Calculated values (PBE, GPAW) of the maximum shift of a host atom and maximum gap near the Fermi level are listed for 7 point defects in crystals that contain carbon.

| crystal | crystal structure | defect | max. shift of a host atom (Å) | max. gap near the Fermi level (eV) |
|---|---|---|---|---|
| SiC4 | R3m | C vacancy (site 7 of 8), cell of 39 atoms | 0.121 | 0.25 |
| Si4SnC5 | R3m | H interstitial, cell of 31 atoms | 0.195 | 1.01 |
| CaMgC4 | Cm | C vacancy (site 4 of 4), cell of 23 atoms | 0.815 | 0.54 |
| SiC | I-4m2 | Si-on-C antisite, −1.2% biaxial strain in the (001) plane, cell of 32 atoms | 0.257 | 0.36 |
| ZrSi5C6 | R3 | Si-on-C antisite (site 2 of 4), cell of 24 atoms | 0.322 | 0.87 |
| GeC | – | C-on-Ge antisite, sheet, cell of 32 atoms | 0.367 | 1.66 |
| SnC | wurtzite | Sn-on-C antisite, cell of 36 atoms | 0.409 | 0.36 |

There is no clear relation between the maximum gap near the Fermi level and the maximum shift of a host atom of these crystals. For the 4 crystals that contain silicon, the maximum shift of a host atom averages 0.224 Å. For the remaining crystals it averages 0.530 Å.